### Table of minimum direct gap and volume per atom for crystals of space group P1

Here we list minimum direct gap and volume per atom for 10 crystals of space group P1. The calculations used PBE and were run in VASP.

| crystal | minimum direct gap (eV) | volume per atom (Å³) |
|---|---|---|
| HgCdTe2 | 0.42 | 32.62 |
| Si2GeSn3Se12 | 1.05 | 30.52 |
| Al5GaSb2As4 | 0.85 | 25.65 |
| Mg2Zn2TeSeS2 | 1.44 | 24.80 |
| Al3Ga3AsP5 | 1.63 | 21.29 |
| Zr3HfS8 | 1.03 | 20.73 |
| Li3SbTe4O12 | 2.59 | 14.79 |
| Mg4HfSi2SnN8 | 2.70 | 12.37 |
| Li2Sc2SiGe3O12 | 3.97 | 12.28 |
| YScNb2O8 | 2.97 | 11.74 |

The largest minimum direct gap belongs to Li2Sc2SiGe3O12 (3.97 eV). The smallest minimum direct gap belongs to HgCdTe2 (0.42 eV). As a rule of thumb, a larger minimum direct gap comes with a smaller volume per atom in this table. Some crystals do not follow it. Mg2Zn2TeSeS2 is an exception. Its minimum direct gap is larger than that of Zr3HfS8 (1.44 eV against 1.03 eV). Yet its volume per atom is larger: 24.80 Å³ against 20.73 Å³. Mean minimum direct gap: 3.18 eV for the 3 crystals that contain oxygen, 1.30 eV for the others.